Crystals that contain silicon compared by band gaps

VASP calculations at the LAK level gave the band gaps of the 13 crystals that contain silicon listed here. Before these calculations, each structure was relaxed with PBE. The column for mean atomic mass is derived from the formula alone.

```
crystal        structure  mean atomic mass (u)  band gap (eV)
Si3Ge3N8             P-6                  29.6           3.79
W2MoSi6             Immm                  70.2           0.00
Mg4SiGeO8           P3m1                  23.3           4.64
Co2NiSi6           P-3m1                  38.3           0.00
Si3SnPbC3           Pmm2                  55.8           0.00
Ni2PdPtIr4Si8         Cm                  88.3           0.00
SiGeO4                P3                  27.5           4.30
HfSi4C5              R3m                  35.1           1.50
HfSiO4            Pmc2_1                  45.1           4.80
Ni2RuMo3Si3         P3m1                  65.6           0.00
Si3Ge2PbC2            Cm                  57.6           0.00
In2Si2O7            C2/m                  36.2           3.48
Si5Ge3                Pm                  44.8           0.77
```

As a rule, a larger band gap goes with a lower mean atomic mass in this table. Compare HfSiO4 and HfSi4C5: the band gap is 4.80 eV against 1.50 eV, the mean atomic mass 45.1 u against 35.1 u, so HfSiO4 combines a larger band gap with a mean atomic mass that is higher. The band gap averages 4.30 eV over the 4 crystals that contain oxygen and 0.67 eV over all others.